We calculated the density of states near the Fermi level, substitution energy and distance to the site's neighbours of 16 arsenic-doped crystals that contain silicon with r2SCAN in VASP 6.6.1, and the results are listed below.

| crystal | crystal structure | defect | DOS within 0.4 eV of the Fermi level (states/eV per atom) | substitution energy (eV) | mean distance to neighbours (Å) |
|---|---|---|---|---|---|
| Si5C3 | Pm | As-doped, cell of 32 atoms | 0.14 | 0.78 | 1.951 |
| ZrHfSi2 | Amm2 | As-doped, cell of 24 atoms | 0.35 | 0.48 | 2.731 |
| SiSn2 | Imma | As-doped, cell of 30 atoms | 0.13 | 0.02 | 2.691 |
| HfTi3Si8 | Amm2 | As-doped, cell of 36 atoms | 0.30 | 0.59 | 2.546 |
| Si3Ge2C | P3m1 | As-doped, cell of 24 atoms | 0.12 | -0.15 | 2.361 |
| LaIrSi3 | I4mm | As-doped, cell of 25 atoms | 0.29 | -0.19 | 2.704 |
| Si3C | R3m | As-doped, cell of 28 atoms | 0.13 | 1.13 | 2.418 |
| LaRuSi | P4/nmm | As-doped, cell of 24 atoms | 0.62 | -0.33 | 2.509 |
| BaLaAuSi3 | Amm2 | As-doped, cell of 24 atoms | 0.42 | -0.86 | 2.627 |
| Si5C | P2/m | As-doped, cell of 24 atoms | 0.09 | -1.30 | 2.001 |
| Si2GeC | P3m1 | As-doped, cell of 32 atoms | 0.11 | -0.43 | 2.418 |
| Si3GeC2 | I-4m2 | As-doped, cell of 30 atoms | 0.11 | -0.19 | 2.305 |
| Co3NiSi8 | Pm-3m | As-doped, cell of 24 atoms | 0.23 | 0.83 | 2.322 |
| Si7Ge | R3 | As-doped, cell of 32 atoms | 0.15 | 0.13 | 2.447 |
| Mo3Si | Pm-3n | As-doped, cell of 32 atoms | 0.47 | 1.15 | 2.757 |
| Pd2Si | P-62m | As-doped, cell of 27 atoms | 0.19 | 0.60 | 2.667 |

As a rule of thumb, the density of states near the Fermi level tends to be higher where the distance to the site's neighbours is larger. There are exceptions. As-doped LaIrSi3 goes against this: its distance to the site's neighbours is larger than that of As-doped LaRuSi (2.704 Å against 2.509 Å), yet its density of states near the Fermi level is lower (0.29 states/eV per atom against 0.62 states/eV per atom).

The defect energies are for neutral defects, with atoms exchanged with the pure elements.